### Results for crystals of four elements (band gap and maximum atomic spin moment)

I calculated the band gap and maximum atomic spin moment of 15 crystals of four elements with HSE06, using the unnamed code, and the values are collected in the table below. The atomic positions and cells were taken from a prior PBE relaxation.

| crystal | structure | band gap (eV) | max. spin moment of an atom (μB) |
|---|---|---|---|
| CdCu2SnO4 | P-3m1 | 0.000 | 0.23 |
| La2ScTiO6 | I4/m | 0.000 | 0.55 |
| Ba2NbRuO6 | Fm-3m | 0.000 | 0.67 |
| Lu2ZrCoO6 | Fm-3m | 0.000 | 0.75 |
| SrCaVO4 | I4mm | 0.000 | 0.81 |
| RbYV2O6 | P4/mmm | 0.000 | 0.89 |
| SrRu2PbO6 | Pmn2_1 | 0.000 | 1.17 |
| Sr2NiWO6 | I4/m | 3.923 | 1.74 |
| Cs2LiMoF6 | Fm-3m | 4.501 | 1.78 |
| K4MnPtF12 | R-3m | 4.171 | 2.57 |
| FeBiSO2 | P4mm | 2.691 | 3.88 |
| V2MnCdO7 | C2 | 2.356 | 4.13 |
| MnGa2FeF10 | C2/m | 3.364 | 4.16 |
| LiMnAsO4 | Pnma | 2.950 | 4.26 |
| Na2Li4MnCl8 | I4/mmm | 5.561 | 4.50 |

- I see a general trend: a larger maximum atomic spin moment usually comes with a larger band gap.
- One case that goes against this is V2MnCdO7 and Sr2NiWO6: V2MnCdO7 has the larger maximum atomic spin moment of the two (4.13 μB against 1.74 μB), yet its band gap of 2.356 eV is smaller than the 3.923 eV of Sr2NiWO6.
- I averaged the band gap separately: 1.084 eV for the 11 crystals that contain oxygen, and 4.399 eV for the rest.